## Results for crystals that contain antimony: volume per atom and density

Below are the calculated volume per atom and density of 14 crystals that contain antimony. The calculations used GFN1-xTB as implemented in tblite 0.8.0. The mean atomic mass in the table comes from the formula of each crystal rather than from the calculations.

| crystal | volume per atom (Å³) | density (g/cm³) | mean atomic mass (u) |
|---|---|---|---|
| B5SbP6 (Cm) | 14.10 | 3.550 | 30 |
| Al10SbAsP8 (Pm) | 21.79 | 2.722 | 36 |
| Al4SbAsP2 (Pm) | 22.19 | 3.428 | 46 |
| Al2Ga4SbP5 (Cm) | 22.82 | 3.696 | 51 |
| Al3GaSbAs3 (Pm) | 23.03 | 4.481 | 62 |
| AlGa3SbP5 (R3m) | 23.09 | 3.688 | 51 |
| Al2Ga2SbAs2P (C2) | 23.48 | 4.384 | 62 |
| Ga4SbAs5 (Cm) | 23.70 | 5.432 | 78 |
| Al2Ga3SbAs4 (R3m) | 23.95 | 4.746 | 68 |
| AlIn3SbP3 (Pmm2) | 26.41 | 4.606 | 73 |
| In10SbAsP8 (Pm) | 27.38 | 4.829 | 80 |
| In4SbP3 (Cm) | 28.18 | 4.964 | 84 |
| In7Sb2P5 (R3m) | 28.50 | 5.003 | 86 |
| In7Sb2As5 (R3m) | 29.93 | 5.635 | 102 |

As a rule, though not without exceptions, the mean atomic mass is higher for crystals whose volume per atom is larger. A departure from this pattern is seen for AlGa3SbP5 and Al3GaSbAs3. Their volumes per atom are 23.09 Å³ and 23.03 Å³, so AlGa3SbP5 has the larger volume per atom, but the mean atomic masses are 51 u and 62 u, so the mean atomic mass of AlGa3SbP5 is lower.